Change in volume per atom and distance to the site's neighbours of bismuth-doped crystals

The table lists the change in volume per atom and distance to the site's neighbours of 14 bismuth-doped crystals, calculated with PBE+D3(BJ) in VASP 6.6.1.

```json
[
  {"crystal": "Sb4Te3S3", "crystal structure": "Cm", "defect": "Bi-doped, cell of 30 atoms", "change in volume (%)": -0.43, "mean distance to neighbours (Å)": 3.01},
  {"crystal": "GaIn3Te2Se2", "crystal structure": "P3m1", "defect": "Bi-doped, cell of 32 atoms", "change in volume (%)": -0.38, "mean distance to neighbours (Å)": 2.93},
  {"crystal": "GaInTeSe", "crystal structure": "P-6m2", "defect": "Bi-doped, cell of 32 atoms", "change in volume (%)": -0.15, "mean distance to neighbours (Å)": 2.93},
  {"crystal": "WMo3Te4Se4", "crystal structure": "P3m1", "defect": "Bi-doped, cell of 36 atoms", "change in volume (%)": -0.02, "mean distance to neighbours (Å)": 2.88},
  {"crystal": "TiSn2S6", "crystal structure": "C2/m", "defect": "Bi-doped, cell of 27 atoms", "change in volume (%)": -0.02, "mean distance to neighbours (Å)": 2.74},
  {"crystal": "ReMoTeS3", "crystal structure": "P3m1", "defect": "Bi-doped, cell of 24 atoms", "change in volume (%)": 0.69, "mean distance to neighbours (Å)": 2.93},
  {"crystal": "W2Mo2SeS7", "crystal structure": "P3m1", "defect": "Bi-doped, cell of 48 atoms", "change in volume (%)": 1.06, "mean distance to neighbours (Å)": 2.87},
  {"crystal": "Sn2SeS3", "crystal structure": "Pmc2_1", "defect": "Bi-doped, cell of 24 atoms", "change in volume (%)": 1.26, "mean distance to neighbours (Å)": 3.07},
  {"crystal": "Zr2TiSe3S3", "crystal structure": "P3m1", "defect": "Bi-doped, cell of 36 atoms", "change in volume (%)": 1.29, "mean distance to neighbours (Å)": 2.76},
  {"crystal": "TaMoTe2Se2", "crystal structure": "Cm", "defect": "Bi-doped, cell of 24 atoms", "change in volume (%)": 1.33, "mean distance to neighbours (Å)": 2.89},
  {"crystal": "HfSeS", "crystal structure": "P-3m1", "defect": "Bi-doped, cell of 36 atoms", "change in volume (%)": 1.75, "mean distance to neighbours (Å)": 2.86},
  {"crystal": "TaWSe3S", "crystal structure": "P3m1", "defect": "Bi-doped, cell of 24 atoms", "change in volume (%)": 4.40, "mean distance to neighbours (Å)": 2.74},
  {"crystal": "VMoSe2S2", "crystal structure": "P3m1", "defect": "Bi-doped, cell of 24 atoms", "change in volume (%)": 4.61, "mean distance to neighbours (Å)": 2.69},
  {"crystal": "VWS4", "crystal structure": "P-6m2", "defect": "Bi-doped, cell of 24 atoms", "change in volume (%)": 5.66, "mean distance to neighbours (Å)": 2.62}
]
```

As a rule, the distance to the site's neighbours is smaller where the change in volume per atom is larger. Compare Bi-doped TaMoTe2Se2 with Bi-doped TiSn2S6: the change in volume per atom is 1.33 % for Bi-doped TaMoTe2Se2 and -0.02 % for Bi-doped TiSn2S6, while the distance to the site's neighbours is 2.89 Å and 2.74 Å. So the crystal with the larger change in volume per atom here has the larger distance to the site's neighbours. If we average over the 6 crystals that contain tellurium, we obtain a distance to the site's neighbours of 2.93 Å. The remaining crystals give 2.79 Å.